# Table of mean nearest-neighbour distance and ionisation energy for films that contain nitrogen

This table gives 11 films that contain nitrogen with their mean nearest-neighbour distance and ionisation energy, calculated in VASP 6.6.1 with PBE.

```
crystal          crystal structure    film  mean nearest-neighbour distance (Å)  ionisation energy (eV)
LuN(001)                 rock salt  14.3 Å                                 2.32                     3.3
Sc2AlN3(10-10)               P-3m1   8.1 Å                                 2.01                     3.9
MgHfN2(110)                  I-42d   8.6 Å                                 2.03                     3.9
WMoN2(11-20)                  P3m1   5.9 Å                                 1.97                     4.1
Al3As2N(100)                 I-4m2   9.4 Å                                 2.17                     4.7
GaInAsN(11-20)                 R3m   5.7 Å                                 2.10                     5.0
AlGaInN3(11-20)               P3m1   4.9 Å                                 1.90                     5.1
Ga2InN3(010)                    Cm  15.0 Å                                 1.98                     5.2
AlN(0001)                 P6_3/mmc  10.5 Å                                 1.91                     5.3
Al5GaN6(10-10)                P31m   4.7 Å                                 1.84                     5.4
BN(10-10)                 wurtzite   8.8 Å                                 1.50                     6.3
```

Ionisation energy tends to be lower where mean nearest-neighbour distance is larger. Al3As2N(100) and Sc2AlN3(10-10) go against this: Al3As2N(100) has the larger mean nearest-neighbour distance (2.17 Å against 2.01 Å) but the higher ionisation energy (4.7 eV against 3.9 eV).